For 9 crystals of space group I4/mmm that contain sulfur, the density and formation energy were calculated with PBEsol in Quantum ESPRESSO and collected in the table below.

```
crystal      density (g/cm³)  formation energy (eV/atom)
ZnGe4S5                 4.64                      -0.330
V2S5                    2.20                      -0.375
Sn4PbS5                 5.82                      -0.485
SnPb4S5                 7.29                      -0.543
Pb4Se3S                 8.29                      -0.577
Sr3Ga2S6                3.86                      -1.412
Ba2Fe2S2OF2             5.37                      -2.051
Ca2Fe2S2OF2             4.12                      -2.063
Sr2Fe2S2OF2             4.85                      -2.087
```

Sorting the crystals by density left their values of formation energy without any clear pattern. Averaged over the 3 crystals that contain lead, the density was 7.13 g/cm³, and over the rest 4.17 g/cm³.